## Summary of density of states near the Fermi level and work function for films with (0001) faces

This memo reports the density of states near the Fermi level and work function of 9 films with (0001) faces. All values were calculated with LDA using SIESTA. The calculations were performed on structures that had been relaxed beforehand with PBEsol.

```
crystal        crystal structure                     film  DOS within 0.2 eV of the Fermi level (states/eV per atom)  work function (eV)
Mn3Sn(0001)             P6_3/mmc                    4.2 Å                                                        1.6                 4.6
CoNi3(0001)             P6_3/mmc                    8.0 Å                                                        1.4                 5.3
Nb2WMo2(0001)               R-3m                    9.2 Å                                                        0.9                 3.8
NbSi2(0001)               P6_222                    8.8 Å                                                        0.8                 4.1
Ru3W(0001)              P6_3/mmc                    4.3 Å                                                        1.1                 4.9
TiW2(0001)             CdI2 type                   11.0 Å                                                        1.1                 3.8
Li3Ga2(0001)                R-3m                    4.6 Å                                                        0.5                 2.4
RhRu(0001)                     –   9 Å, Rh at the surface                                                        1.2                 5.4
Co3Rh2(0001)                   –  10 Å, Rh at the surface                                                        1.5                 5.6
```

At 5.6 eV, the work function of Co3Rh2(0001) is the largest in this set. That of Li3Ga2(0001), at 2.4 eV, is the smallest. The data indicate that work function and density of states near the Fermi level tend to increase together. A larger work function is mostly accompanied by a higher density of states near the Fermi level. One exception is RhRu(0001), compared with Mn3Sn(0001). Although the work function of RhRu(0001) is larger (5.4 eV against 4.6 eV), its density of states near the Fermi level (1.2 states/eV per atom) is lower than that of Mn3Sn(0001) (1.6 states/eV per atom).